We take 17 crystals that contain sulfur and compare their volume per atom and density, calculated with SevenNet-l3i5+D3(BJ) using SevenNet 0.13.0. Unlike the other columns, the mean atomic mass is fixed by the formula rather than calculated.

| crystal | volume per atom (Å³) | density (g/cm³) | mean atomic mass (u) |
|---|---|---|---|
| Cs2S3 (Cmc2_1) | 34.0 | 3.53 | 72 |
| BaS2 (I4/mmm) | 27.0 | 4.13 | 67 |
| Hg3BiSbS2Cl8 (Cm) | 26.6 | 5.33 | 85 |
| K2S3 (Cmc2_1) | 26.2 | 2.21 | 35 |
| AlGaTeS2 (Pmm2) | 25.0 | 3.83 | 58 |
| Mg4Cd3Se3S4 (R3m) | 25.0 | 3.79 | 57 |
| Sn4Se5S3 (Cm) | 24.9 | 5.38 | 80 |
| Zr2Se3S (Cm) | 24.1 | 5.18 | 75 |
| Sn3Se2S4 (C2/m) | 23.9 | 4.96 | 71 |
| Mg7HgSe2S6 (Cm) | 23.6 | 3.17 | 45 |
| Sb2S3 (R-3m) | 23.0 | 4.90 | 68 |
| Mg2Zn2SeS3 (P3m1) | 21.7 | 3.39 | 44 |
| Zn2SeS (P-4m2) | 21.1 | 4.76 | 60 |
| Hf3TiS8 (P2/m) | 20.8 | 5.59 | 70 |
| W2Se3S (P-3m1) | 19.3 | 9.14 | 106 |
| WSeS (P6_3mc) | 18.4 | 8.88 | 98 |
| Cu3PS4 (Pmn2_1) | 16.7 | 4.35 | 44 |

As the mean atomic mass goes up, the density mostly goes up with it. Cs2S3 breaks this: its mean atomic mass is higher than that of Zn2SeS, 72 u against 60 u, yet its density is lower, 3.53 g/cm³ against 4.76 g/cm³. Why is Cs2S3 less dense than Zn2SeS when its atoms are heavier? Density is mean atomic mass over volume per atom. The volume per atom of Cs2S3 is 34.0 Å³, against 21.1 Å³ for Zn2SeS, and that more than cancels the extra mass.

Keep in mind that these calculations say nothing about whether each crystal can be made. Some are known only on paper.